## Volume per atom, density and minimum direct gap: values for crystals that contain zinc

The following entries cover 10 crystals that contain zinc. Their volume per atom, density and minimum direct gap are calculated values, obtained with AM05 in SIESTA. The mean atomic mass requires no calculation beyond the formula itself.

| crystal | structure | mean atomic mass (u) | volume per atom (Å³) | density (g/cm³) | minimum direct gap (eV) |
|---|---|---|---|---|---|
| SrZnF4 | Cmc2_1 | 38 | 13.966 | 4.538 | 5.0 |
| Mg3ZnO4 | P4/mmm | 25 | 9.597 | 4.375 | 3.4 |
| MgZnO2 | R-3m | 30 | 9.612 | 5.255 | 2.9 |
| Ta2ZnO6 | P4_2/mnm | 58 | 11.467 | 8.419 | 2.7 |
| Li3Zn2SbO6 | C2/m | 31 | 9.834 | 5.197 | 2.6 |
| Mg3ZnO4 | R3m | 25 | 9.687 | 4.335 | 2.5 |
| ZnO | rock salt | 41 | 9.664 | 6.991 | 2.4 |
| ZnPbTe2 | P6_3mc | 132 | 36.922 | 5.934 | 0.9 |
| ZnCdTe2 | P6_3mc | 108 | 31.855 | 5.643 | 0.9 |
| MgZn3Te2Se2 | P3m1 | 79 | 27.176 | 4.839 | 0.8 |

On the whole, the mean atomic mass is higher where the density is higher. The tendency does not hold for MgZnO2 and SrZnF4. With a density of 5.255 g/cm³, MgZnO2 exceeds SrZnF4 (4.538 g/cm³), while its mean atomic mass of 30 u is lower than the 38 u of SrZnF4. Although the atoms of SrZnF4 are heavier, it is the less dense of the two because they take up more room, with a volume per atom of 13.966 Å³ against 9.612 Å³ for MgZnO2. Density is mean atomic mass divided by volume per atom, so this accounts for the difference. Another exception concerns Ta2ZnO6 and ZnPbTe2. Of the two, Ta2ZnO6 has the higher density, 8.419 g/cm³ as opposed to 5.934 g/cm³, whereas its mean atomic mass is lower: 58 u for Ta2ZnO6 and 132 u for ZnPbTe2. The atoms of ZnPbTe2 are heavier than those of Ta2ZnO6, yet ZnPbTe2 is less dense. The explanation is the volume per atom, 36.922 Å³ for ZnPbTe2 and 11.467 Å³ for Ta2ZnO6. Density being mean atomic mass divided by volume per atom, the additional room outweighs the heavier atoms. Splitting the table gives a mean density of 4.701 g/cm³ for the 4 crystals that contain magnesium and of 6.120 g/cm³ for all others.